# Crystals of space group R3 and their Debye temperature, minimum optical phonon frequency and elastic constant C13

Below are 10 crystals of space group R3 with their Debye temperature, minimum optical phonon frequency and elastic constant C13. The values come from calculations with SevenNet-0, run in SevenNet 0.13.0.

```json
[
  {"crystal": "La2TiBiO6", "elastic Debye temperature (K)": 253.2, "min. optical phonon at Γ (cm⁻¹)": 61.0, "C13 (GPa)": 45.36},
  {"crystal": "ScGa2InS6", "elastic Debye temperature (K)": 281.6, "min. optical phonon at Γ (cm⁻¹)": 57.0, "C13 (GPa)": 50.48},
  {"crystal": "ScAl2SbO6", "elastic Debye temperature (K)": 589.2, "min. optical phonon at Γ (cm⁻¹)": 96.8, "C13 (GPa)": 64.53},
  {"crystal": "ZrTiZn2O6", "elastic Debye temperature (K)": 410.9, "min. optical phonon at Γ (cm⁻¹)": 66.8, "C13 (GPa)": 45.73},
  {"crystal": "Y3AlO6", "elastic Debye temperature (K)": 510.9, "min. optical phonon at Γ (cm⁻¹)": 151.7, "C13 (GPa)": 87.21},
  {"crystal": "Ga5InAs6", "elastic Debye temperature (K)": 249.5, "min. optical phonon at Γ (cm⁻¹)": 59.1, "C13 (GPa)": 33.23},
  {"crystal": "CsKHfH6O6", "elastic Debye temperature (K)": 208.3, "min. optical phonon at Γ (cm⁻¹)": 52.5, "C13 (GPa)": 29.27},
  {"crystal": "Hf3Ge3N8", "elastic Debye temperature (K)": 324.8, "min. optical phonon at Γ (cm⁻¹)": 75.9, "C13 (GPa)": 136.24},
  {"crystal": "Sc2GaInO6", "elastic Debye temperature (K)": 523.5, "min. optical phonon at Γ (cm⁻¹)": 153.7, "C13 (GPa)": 113.05},
  {"crystal": "Ti2FeNiO6", "elastic Debye temperature (K)": 366.3, "min. optical phonon at Γ (cm⁻¹)": 143.8, "C13 (GPa)": 87.43}
]
```

Crystals with a higher minimum optical phonon frequency mostly have a higher elastic constant C13. Y3AlO6 is an exception. Its minimum optical phonon frequency is higher than that of Hf3Ge3N8 (151.7 cm⁻¹ against 75.9 cm⁻¹). But its elastic constant C13 is lower: 87.21 GPa against 136.24 GPa. Compare also La2TiBiO6 with ScGa2InS6. La2TiBiO6 has the higher minimum optical phonon frequency of the two (61.0 cm⁻¹ and 57.0 cm⁻¹). Even so, the elastic constant C13 of La2TiBiO6 is lower: 45.36 GPa, against 50.48 GPa for ScGa2InS6.